**Results for crystals that contain cobalt: volume per atom and density**

For this sheet I ran PBE calculations in VASP 6.6.1 on 10 crystals that contain cobalt. The table gives the resulting volume per atom and density. I obtained the mean atomic mass from the formula of each crystal, not from the calculations. With PBE, volumes usually come out slightly larger than measured, which makes the densities slightly too low.

```
crystal      structure  volume per atom (Å³)  density (g/cm³)  mean atomic mass (u)
KCo2Hg9         P6/mmm                  25.2           10.785                   164
Co3Ir2            Immm                  12.5           14.919                   112
LuCo2      cubic Laves                  14.7           10.990                    98
CoIr2Si6        I4/mmm                  14.7            7.695                    68
Ga4Co            Im-3m                  17.3            6.498                    68
Mn3CoNi4          Cmmm                  11.9            7.973                    57
TiBeCo2        Heusler                  10.9            6.671                    44
CoCuO2          P4/mmm                   9.7            6.643                    39
Co2Ni3O5          R-3m                   9.3            6.674                    37
Li2FeCoP2        P-4m2                  13.1            4.022                    32
```

The volume per atom is largest for KCo2Hg9, with 25.2 Å³, and smallest for Co2Ni3O5, with 9.3 Å³. In most cases, the crystal with the higher mean atomic mass also has the larger volume per atom.

One counterexample is TiBeCo2 compared with Li2FeCoP2. Its mean atomic mass is higher (44 u versus 32 u), while its volume per atom is smaller (10.9 Å³ versus 13.1 Å³). Likewise, Co3Ir2 has a higher mean atomic mass than CoIr2Si6 (112 u against 68 u), but I find its volume per atom to be smaller: 12.5 Å³ against 14.7 Å³.